Below are calculated values of minimum direct gap and ionisation energy for 15 films with (11-20) faces. The calculations used PBEsol in GPAW.

```json
[
  {"crystal": "Na3YCl6(11-20)", "crystal structure": "R-3", "film": "3.5 Å", "minimum direct gap (eV)": 4.527, "ionisation energy (eV)": 6.7},
  {"crystal": "AlP(11-20)", "crystal structure": "wurtzite", "film": "3.9 Å", "minimum direct gap (eV)": 2.334, "ionisation energy (eV)": 6.0},
  {"crystal": "MgTe(11-20)", "crystal structure": "wurtzite", "film": "11.4 Å", "minimum direct gap (eV)": 2.630, "ionisation energy (eV)": 5.9},
  {"crystal": "MgGeSe3(11-20)", "crystal structure": "R3c", "film": "6.6 Å", "minimum direct gap (eV)": 1.221, "ionisation energy (eV)": 5.9},
  {"crystal": "Zn2CdTe2Se(11-20)", "crystal structure": "P3m1", "film": "4.3 Å", "minimum direct gap (eV)": 2.266, "ionisation energy (eV)": 5.5},
  {"crystal": "K2BrCl(11-20)", "crystal structure": "R-3m", "film": "6.8 Å", "minimum direct gap (eV)": 3.903, "ionisation energy (eV)": 5.5},
  {"crystal": "Mg2ZnS3(11-20)", "crystal structure": "P-3m1", "film": "3.6 Å", "minimum direct gap (eV)": 1.969, "ionisation energy (eV)": 5.5},
  {"crystal": "AlTlSeS(11-20)", "crystal structure": "R3m", "film": "7.3 Å", "minimum direct gap (eV)": 1.168, "ionisation energy (eV)": 5.5},
  {"crystal": "ZnGeN2(11-20)", "crystal structure": "P3m1", "film": "7.9 Å", "minimum direct gap (eV)": 0.186, "ionisation energy (eV)": 5.2},
  {"crystal": "Ge2TeS(11-20)", "crystal structure": "R3m", "film": "4.0 Å", "minimum direct gap (eV)": 0.955, "ionisation energy (eV)": 4.9},
  {"crystal": "InAuTe2(11-20)", "crystal structure": "R3m", "film": "6.8 Å", "minimum direct gap (eV)": 0.311, "ionisation energy (eV)": 4.8},
  {"crystal": "GeS(11-20)", "crystal structure": "R3m", "film": "16.9 Å", "minimum direct gap (eV)": 0.639, "ionisation energy (eV)": 4.7},
  {"crystal": "AlInTeC(11-20)", "crystal structure": "R3m", "film": "7.1 Å", "minimum direct gap (eV)": 0.563, "ionisation energy (eV)": 4.6},
  {"crystal": "LiBC(11-20)", "crystal structure": "P6_3/mmc", "film": "5.5 Å", "minimum direct gap (eV)": 0.911, "ionisation energy (eV)": 4.3},
  {"crystal": "BaAg2S2(11-20)", "crystal structure": "P-3m1", "film": "8.6 Å", "minimum direct gap (eV)": 1.063, "ionisation energy (eV)": 4.0}
]
```

The minimum direct gap is largest for Na3YCl6(11-20), with 4.527 eV. It is smallest for ZnGeN2(11-20), with 0.186 eV. The minimum direct gap and the ionisation energy tend to rise together. Some crystals do not follow this.

BaAg2S2(11-20) and ZnGeN2(11-20) do not fit the tendency. The minimum direct gap is 1.063 eV for BaAg2S2(11-20) and 0.186 eV for ZnGeN2(11-20). The ionisation energy is 4.0 eV for BaAg2S2(11-20) and 5.2 eV for ZnGeN2(11-20), so the ionisation energy of BaAg2S2(11-20) is lower. One more exception comes from K2BrCl(11-20) and MgGeSe3(11-20). Although the minimum direct gap of K2BrCl(11-20) is larger at 3.903 eV, compared with 1.221 eV for MgGeSe3(11-20), the ionisation energy of K2BrCl(11-20) is lower at 5.5 eV, compared with 5.9 eV for MgGeSe3(11-20). Averaged over the 4 crystals that contain germanium, the minimum direct gap is 0.750 eV. Averaged over all others, it is 1.968 eV.